I computed band gaps for 15 crystals of space group Cm that contain sulfur with PBEsol, using VASP. The results are in the table. The structures were relaxed beforehand with PBE. The mean atomic mass is not computed. I derived it from the formula.

| crystal | band gap (eV) | mean atomic mass (u) |
|---|---|---|
| Ba3PbS2O10 | 3.39 | 52.71 |
| Na4SiGeS4O2 | 2.47 | 29.41 |
| Mg2ZnCdS4 | 2.10 | 44.33 |
| ZnBe3TeSe2S | 1.63 | 51.25 |
| MnZnSeS | 1.27 | 57.84 |
| InCd2SbS4Br2 | 1.24 | 74.94 |
| MgHgS2 | 0.85 | 72.25 |
| Zn2CdSe2S | 0.83 | 72.20 |
| Cs5AgSeS2 | 0.82 | 101.72 |
| ZnHgS2 | 0.37 | 82.52 |
| Cd6Te3Se2S | 0.19 | 103.94 |
| ZnFeSeS | 0.00 | 58.06 |
| In6Te2C3S | 0.00 | 84.35 |
| ZnNiSeS | 0.00 | 58.78 |
| Ag2Sb2Te3S3 | 0.00 | 93.82 |

Where the mean atomic mass is higher, the band gap is mostly smaller. Compare Cs5AgSeS2 and ZnFeSeS. The mean atomic mass of Cs5AgSeS2 is higher (101.72 u against 58.06 u), but its band gap, 0.82 eV, is larger than that of ZnFeSeS, 0.00 eV.